### Calculated effective electron mass, density and minimum direct gap of crystals of space group Pmn2_1

Below are LDA values of effective electron mass, density and minimum direct gap for 7 crystals of space group Pmn2_1, all calculated with VASP 6.6.1.

\begin{tabular}{lrrr}
\hline
crystal & electron mass (mₑ) & density (g/cm³) & minimum direct gap (eV) \\
\hline
IrSbS & 0.491 & 10.2 & 0.9 \\
IrAsS & 0.546 & 10.0 & 1.4 \\
IrPS & 0.436 & 9.2 & 1.6 \\
HfWO5 & 0.601 & 7.6 & 0.7 \\
TaNbO5 & 0.490 & 6.2 & 2.6 \\
ZrWO5 & 0.602 & 6.0 & 1.1 \\
Al2SbAs & 0.345 & 4.1 & 0.8 \\
\hline
\end{tabular}

The highest density in the table belongs to IrSbS (10.2 g/cm³), the lowest density to Al2SbAs (4.1 g/cm³). The table shows no clear relation between effective electron mass and density. The mean density is 9.8 g/cm³ among the 3 crystals that contain sulfur and 6.0 g/cm³ among the rest. Going down the group, the density rises at each step: IrPS 9.2 g/cm³, IrAsS 10.0 g/cm³, IrSbS 10.2 g/cm³. The effective electron mass of IrSbS (0.491 mₑ) is close to that of TaNbO5 (0.490 mₑ), yet their density values differ clearly (10.2 g/cm³ and 6.2 g/cm³).